### Worked example: formation energy and density of crystals of space group R3m

The table below lists the formation energy and density of 8 crystals of space group R3m, all calculated with LDA in VASP.

| crystal | formation energy (eV/atom) | density (g/cm³) |
|---|---|---|
| MgSn2O4 | -1.96 | 5.8 |
| Si2GeN4 | -1.04 | 5.0 |
| Ga4InAs5 | -0.28 | 5.5 |
| In5Sb2As2P | -0.12 | 5.7 |
| BiPTe2Se | -0.06 | 7.2 |
| B2SbAs | 0.25 | 5.8 |
| SiPbSb2 | 0.29 | 6.0 |
| Ge2Sn5C3 | 0.45 | 6.9 |

The density is highest for BiPTe2Se, at 7.2 g/cm³, and lowest for Si2GeN4, at 5.0 g/cm³. If we order the crystals by density, the formation energy mostly increases along the list, so a higher density tends to come with a higher formation energy.

MgSn2O4 and Ga4InAs5 go against this tendency. MgSn2O4 has the higher density (5.8 g/cm³ against 5.5 g/cm³), yet its formation energy is lower: -1.96 eV/atom against -0.28 eV/atom. We find another departure from the pattern in BiPTe2Se and SiPbSb2. With 7.2 g/cm³, the density of BiPTe2Se is higher than the 6.0 g/cm³ of SiPbSb2, and yet the formation energy of BiPTe2Se, -0.06 eV/atom, is lower than that of SiPbSb2, 0.29 eV/atom.